For 10 crystals that contain aluminium, we compute the band gaps with AM05, using Quantum ESPRESSO 7.5, and collect the results in the table below. The calculations use crystal structures that we relax beforehand with PBE. We obtain the mean atomic mass from the formula, not from the calculations.

\begin{tabular}{lrr}
\hline
crystal & mean atomic mass (u) & band gap (eV) \\
\hline
AlGeAsSe (P4/mmm) & 63 & 0.00 \\
AlInBi2 (R-3m) & 140 & 0.00 \\
Al2InSb3 (P3m1) & 89 & 0.41 \\
Al2InAs2P (Imm2) & 58 & 1.05 \\
AlGa5P6 (P3m1) & 47 & 1.29 \\
Sc2AlInN4 (C2/m) & 36 & 1.55 \\
Al6As5P (P31m) & 47 & 1.70 \\
Sc2Al3BiO9 (Cmmm) & 35 & 1.87 \\
Al2GaN3 (P3m1) & 28 & 2.72 \\
LuScAl2O6 (P-3m1) & 37 & 3.86 \\
\hline
\end{tabular}

For the band gap, we find a mean of 2.43 eV among the 3 crystals that contain scandium and a mean of 1.02 eV among the others. Crystals with a higher mean atomic mass tend to have a smaller band gap. LuScAl2O6 does not follow this trend. Its mean atomic mass is higher than that of Sc2Al3BiO9 (37 u against 35 u), but its band gap is larger (3.86 eV against 1.87 eV). Band gaps calculated with AM05 are usually smaller than measured ones.